This table covers 10 crystals of space group Cm. The effective hole mass, volume per atom and formation energy shown for each were computed with r2SCAN, and the runs were done in the unnamed plane-wave code.

| crystal | hole mass (mₑ) | volume per atom (Å³) | formation energy (eV/atom) |
|---|---|---|---|
| AlIn3O6 | 1.488 | 12.1 | -2.0532 |
| CsLaZrHfO6 | 1.434 | 14.5 | -3.4493 |
| LuY3O6 | 0.969 | 13.3 | -3.8192 |
| Ag3TeC3S2N3 | 0.651 | 24.7 | 0.2579 |
| Y7AlN8 | 0.488 | 16.4 | -1.7369 |
| ZnBe2CdSe4 | 0.402 | 21.1 | -0.8248 |
| Na4Mg4SbP3 | 0.351 | 26.6 | -0.5493 |
| Al4Ga2As3P2N | 0.282 | 19.7 | -0.5514 |
| Al4GaAs5 | 0.241 | 22.9 | -0.5963 |
| Cd2HgSeS2 | 0.211 | 26.7 | -0.6076 |

If you sort the crystals by formation energy, the volume per atom mostly increases along with it, though a few crystals break the pattern. The trend does not hold for Ag3TeC3S2N3 and Cd2HgSeS2. With 0.2579 eV/atom against -0.6076 eV/atom, Ag3TeC3S2N3 has the higher formation energy, and still its volume per atom, at 24.7 Å³, is smaller than that of Cd2HgSeS2, at 26.7 Å³. The mean formation energy is -3.1072 eV/atom for the 3 crystals that contain oxygen and -0.6583 eV/atom for all others.